# Lattice parameter a and density of crystals of the NiAs type

GPAW 26.7.0 calculations with MS2 gave the lattice parameter a and density of the 13 crystals of the NiAs type in the table.

```
crystal  a (Å)  density (g/cm³)
BP       3.055             3.43
BN       2.481             3.87
AlAs     3.751             4.71
SiGe     3.715             4.77
MgTe     4.196             4.86
GaP      3.602             4.93
NbS      3.276             6.71
CdTe     4.245             7.30
MoP      3.211             7.32
PdTe     4.144             9.29
AuSn     4.315            11.73
HfC      3.244            12.13
WC       2.892            15.69
```

- AuSn has the largest lattice parameter a in the table (4.315 Å), and BN has the smallest lattice parameter a (2.481 Å).
- The table shows no clear relation between density and lattice parameter a.
- If the table is split, the 3 crystals that contain tellurium come to a mean lattice parameter a of 4.195 Å, the rest to 3.354 Å.